## Computed Fermi velocity and maximum atomic spin moment across crystals that contain iron

We calculate Fermi velocity and maximum atomic spin moment for 11 crystals that contain iron with MS2, using GPAW, and list them below. Structure relaxation precedes these calculations and uses PBEsol. The atomic mass column needs no calculation. Each value derives from the formula.

| crystal | mean Fermi velocity (×10⁵ m/s) | max. spin moment of an atom (μB) | mean atomic mass (u) |
|---|---|---|---|
| FeCoNiPt (Pmmm) | 5.497 | 3.021 | 92 |
| FeCoPdPt (Pmmm) | 5.414 | 3.158 | 104 |
| FeAs (rock salt) | 4.234 | 2.360 | 65 |
| FeAs (NiAs type) | 4.077 | 0.712 | 65 |
| FeCo2 (P-3m1) | 3.904 | 2.576 | 58 |
| Fe3Ni (Cu3Au type) | 3.361 | 1.905 | 57 |
| Fe3Sn (Fm-3m) | 3.311 | 2.558 | 72 |
| Fe3Pt (Cu3Au type) | 3.275 | 2.801 | 91 |
| Fe3Ge (Cu3Au type) | 2.967 | 2.159 | 60 |
| GaFe3 (Fm-3m) | 2.800 | 2.279 | 59 |
| GaFe3 (Cu3Au type) | 2.791 | 2.342 | 59 |

At the top in maximum atomic spin moment stands FeCoPdPt with 3.158 μB, at the bottom FeAs (NiAs type) with 0.712 μB. As a rule, where the mean atomic mass is higher, the maximum atomic spin moment is larger too.

Exceptions exist, among them FeAs (NiAs type) and FeCo2. The mean atomic mass of FeAs (NiAs type) is higher (65 u versus 58 u), while its maximum atomic spin moment is smaller (0.712 μB versus 2.576 μB). The mean maximum atomic spin moment is 2.993 μB for the 3 crystals that contain platinum and 2.111 μB for all others.